For this exercise, the Young's modulus and elastic constant C33 of 9 crystals that contain oxygen were calculated with SevenNet-l3i5, using SevenNet, and collected in the table below.

\begin{tabular}{lrrr}
\hline
crystal & structure & Young's modulus (GPa) & C33 (GPa) \\
\hline
Ba2HfVO6 & P4/mmm & 216.57 & 298.14 \\
Li2NbAsO6 & R-3 & 260.50 & 288.82 \\
Zn2Ga2O5 & P6\_3/mmc & 125.55 & 280.96 \\
MnCdO2 & R-3m & 119.02 & 192.53 \\
Li2PbTeO6 & R3 & 150.60 & 180.08 \\
YIn2BiO6 & P-3m1 & 129.79 & 165.53 \\
LiHf2BiO6 & R3 & 134.33 & 164.36 \\
TiFe2BiO6 & R3 & 86.16 & 155.50 \\
In2CO & R3m & 112.99 & 147.44 \\
\hline
\end{tabular}

As a rule, though not without exceptions, the crystals with the higher elastic constant C33 were also those with the higher Young's modulus. This did not hold for MnCdO2 and LiHf2BiO6. Although the elastic constant C33 was higher for MnCdO2 (192.53 GPa) than for LiHf2BiO6 (164.36 GPa), the Young's modulus of MnCdO2 (119.02 GPa) was lower than that of LiHf2BiO6 (134.33 GPa). At one end of the range stood Li2NbAsO6, with a Young's modulus of 260.50 GPa, the highest Young's modulus in the table. At the other end stood TiFe2BiO6, with 86.16 GPa.